For 12 crystals of space group R3 that contain oxygen, we calculated the formation energy and band gap with PBE in Quantum ESPRESSO, and the results are collected in the table below. The column of mean atomic masses follows from the composition alone and required no calculation.

```
crystal    mean atomic mass (u)  formation energy (eV/atom)  band gap (eV)
LuIn3O6                    61.5                       -2.03          1.801
GaCuSn2O6                  46.7                       -1.33          0.000
Y3GaO6                     43.2                       -3.03          4.092
LaYAlGaO6                  42.1                       -2.94          4.547
BaSc2SnO6                  44.2                       -2.76          2.912
MgTi2MnO6                  27.1                       -2.69          1.254
YScAl2O6                   28.4                       -3.18          4.660
Mn2NiSnO6                  38.3                       -1.33          0.000
Ti2GaCuO6                  32.5                       -2.25          0.969
LuGa3O6                    48.0                       -2.22          2.710
YV3O6                      33.8                       -2.53          0.000
CaSc2SnO6                  34.5                       -2.85          3.455
```

- There is a clear tendency for the band gap to be smaller in crystals whose formation energy is higher.
- One departure from this trend involves LuIn3O6 and YV3O6: although the formation energy of LuIn3O6 is higher (-2.03 eV/atom versus -2.53 eV/atom), its band gap, 1.801 eV, is larger than that of YV3O6, 0.000 eV.
- A mean formation energy of -2.92 eV/atom is found for the 4 crystals that contain yttrium, and one of -2.18 eV/atom for all others.